## Computed values of densities of states near the Fermi level for crystals that contain germanium

The following table holds calculated densities of states near the Fermi level for 21 crystals that contain germanium. The calculations used PBE and were run in VASP 6.6.1. All structures used here had first been relaxed with PBEsol. The mean atomic mass requires no calculation of the crystal. It follows from the formula alone.

| crystal | structure | DOS within 0.2 eV of the Fermi level (states/eV per atom) | mean atomic mass (u) |
|---|---|---|---|
| V6SiGe | Pm-3 | 1.401 | 50.80 |
| Hf3Ge2 | P4/mbm | 0.681 | 136.15 |
| AuGe2SbTe5 | P3m1 | 0.580 | 122.44 |
| ZrTa2Ge3 | P-3m1 | 0.531 | 111.84 |
| Pd4GeSn | P-6m2 | 0.465 | 102.84 |
| Hf2V2SiGe | P4mm | 0.430 | 93.26 |
| NiPt5SiGe3 | Amm2 | 0.404 | 128.01 |
| TiSiGe | C2/c | 0.366 | 49.53 |
| TaW2Si3Ge3 | Cm | 0.251 | 94.53 |
| Ni3Pd3Si2Ge | P-6 | 0.249 | 69.35 |
| Si4Ge2SnC3 | P3m1 | 0.204 | 41.23 |
| WSiGe | P4/mmm | 0.174 | 94.85 |
| SiGe2C | Pmm2 | 0.150 | 46.34 |
| WSiGe | Cmcm | 0.150 | 94.85 |
| WMoSi2Ge2 | C2/m | 0.135 | 80.20 |
| TiSiGeC | P3m1 | 0.133 | 40.15 |
| WMoSi3Ge | P4mm | 0.116 | 72.78 |
| Si2GeC | P-4m2 | 0.109 | 35.20 |
| Si5Ge4C | R3m | 0.082 | 44.30 |
| ZnSi2GeN4 | I-4 | 0.075 | 31.28 |
| Si4GeC | P3m1 | 0.058 | 32.83 |

With 1.401 states/eV per atom, V6SiGe has the highest density of states near the Fermi level of all, while the density of states near the Fermi level of Si4GeC, 0.058 states/eV per atom, is the lowest in the table. A higher density of states near the Fermi level is, for the most part, accompanied by a higher mean atomic mass. V6SiGe and WSiGe (P4/mmm) go against this tendency: V6SiGe has the higher density of states near the Fermi level of the two (1.401 states/eV per atom against 0.174 states/eV per atom), yet its mean atomic mass, 50.80 u, is lower than that of WSiGe (P4/mmm), 94.85 u. The comparison of Si4Ge2SnC3 with WMoSi3Ge gives one more exception. The density of states near the Fermi level is higher for Si4Ge2SnC3 (0.204 states/eV per atom) than for WMoSi3Ge (0.116 states/eV per atom), whereas Si4Ge2SnC3's mean atomic mass of 41.23 u is lower than the 72.78 u found for WMoSi3Ge. Taking the 17 crystals that contain silicon as a group, their mean density of states near the Fermi level is 0.264 states/eV per atom, against 0.564 states/eV per atom for all others.